Point defects in crystals that contain silicon: density of states near the Fermi level and distance to the site's neighbours

I calculated the density of states near the Fermi level and distance to the site's neighbours of 9 point defects in crystals that contain silicon with PBEsol, using VASP 6.6.1, and collected the results in the following table.

| crystal | crystal structure | defect | DOS within 0.4 eV of the Fermi level (states/eV per atom) | mean distance to neighbours (Å) |
|---|---|---|---|---|
| Si7Ge4SnC4 | P3m1 | 4.76% Ga | 0.123 | 2.2601 |
| Si4C | I-4m2 | 6.25% Sb | 0.164 | 2.4959 |
| Si5GeC4 | I-4m2 | 12.5% P | 0.171 | 2.2764 |
| PdPtSi2 | P2_1/m | 12.5% Ag | 0.271 | 2.6931 |
| NiPdSi2 | Pmm2 | 12.5% C | 0.315 | 2.5553 |
| TaIrSi | Pnma | 12.5% Ga | 0.354 | 2.6063 |
| Ni2MoSi3 | R3m | As-doped, cell of 24 atoms | 0.504 | 2.3269 |
| Ti3PdSi4 | Pm | 12.5% Bi | 0.524 | 2.8643 |
| Ti4Si3Ge | P2/m | 12.5% Ta | 0.580 | 2.7905 |

Ti3PdSi4 with 12.5% Bi had the largest distance to the site's neighbours of all the crystals, 2.8643 Å, whereas the distance to the site's neighbours of Si7Ge4SnC4 with 4.76% Ga was the smallest, 2.2601 Å. I found that a higher density of states near the Fermi level usually went together with a larger distance to the site's neighbours. The trend was broken by As-doped Ni2MoSi3 and PdPtSi2 with 12.5% Ag: although the density of states near the Fermi level of As-doped Ni2MoSi3 (0.504 states/eV per atom) was higher than that of PdPtSi2 with 12.5% Ag (0.271 states/eV per atom), its distance to the site's neighbours (2.3269 Å) was smaller than that of PdPtSi2 with 12.5% Ag (2.6931 Å). The mean distance to the site's neighbours was 2.3441 Å for the 3 crystals that contain carbon and 2.6394 Å for the remaining ones.